Here we collect calculated band gaps for 9 crystals of space group Immm. The calculations used LDA and were run in GPAW 26.7.0. The crystal structures had been relaxed with r2SCAN before these calculations. No calculation was needed for the mean atomic mass, since it follows from the formula.

\begin{tabular}{lrr}
\hline
crystal & mean atomic mass (u) & band gap (eV) \\
\hline
Pb3TeSe2 & 151.2 & 0.3 \\
PdRh2 & 104.1 & 0.0 \\
Hf2GeO6 & 58.4 & 0.7 \\
VNi2 & 56.1 & 0.0 \\
ScIn2N3 & 52.8 & 0.8 \\
ScGa2N3 & 37.7 & 1.5 \\
ZrSi2O6 & 27.0 & 2.1 \\
TiSi3O8 & 21.7 & 1.7 \\
LiC & 9.5 & 3.2 \\
\hline
\end{tabular}

Crystals with a larger band gap mostly have a lower mean atomic mass, though this is a tendency and not a strict rule. Compare Pb3TeSe2 with VNi2. Although Pb3TeSe2 has the larger band gap (0.3 eV versus 0.0 eV), its mean atomic mass of 151.2 u is higher than the 56.1 u of VNi2.